## Computed mean nearest-neighbour distance, electron affinity, ionisation energy and minimum direct gap of films with (10-10) faces

For 13 films with (10-10) faces, the mean nearest-neighbour distance, electron affinity, ionisation energy and minimum direct gap given below were calculated with r2SCAN using the unnamed code.

| crystal | crystal structure | film | mean nearest-neighbour distance (Å) | electron affinity (eV) | ionisation energy (eV) | minimum direct gap (eV) |
|---|---|---|---|---|---|---|
| TlBiTe2(10-10) | R-3m | 7.9 Å | 3.01 | 4.36 | 4.56 | 0.3 |
| Mg2CdO3(10-10) | P-3m1 | 5.4 Å | 1.95 | 2.36 | 2.68 | 0.4 |
| Sc2InN3(10-10) | P-3m1 | 14.0 Å | 2.15 | 3.26 | 3.74 | 0.6 |
| AcN(10-10) | wurtzite | 11.0 Å | 2.43 | 1.60 | 1.88 | 0.7 |
| BaNaP(10-10) | P-62m | 6.8 Å | 3.00 | 1.78 | 2.58 | 0.8 |
| AlInCu2O4(10-10) | P-3m1 | 10.6 Å | 1.88 | 4.19 | 4.86 | 1.1 |
| MgZnSe2(10-10) | R-3m | 5.5 Å | 2.42 | 3.92 | 5.23 | 1.4 |
| Ga2InP3(10-10) | P6_3mc | 3.4 Å | 2.32 | 3.25 | 5.52 | 2.3 |
| MgTe(10-10) | NiAs type | 7.2 Å | 2.92 | 3.90 | 5.90 | 2.4 |
| LiAgCl2(10-10) | R-3m | 7.5 Å | 2.44 | 3.83 | 6.60 | 2.8 |
| K2Ge2Pb2O7(10-10) | P-3 | 10.0 Å | 1.96 | 2.14 | 4.95 | 2.8 |
| BaCl2(10-10) | P-62m | 20.7 Å | 3.11 | 2.01 | 7.19 | 5.2 |
| ThNa2F6(10-10) | P-62m | 20.7 Å | 2.26 | 1.09 | 8.30 | 7.3 |

The mean nearest-neighbour distance and the ionisation energy vary here without a clear connection.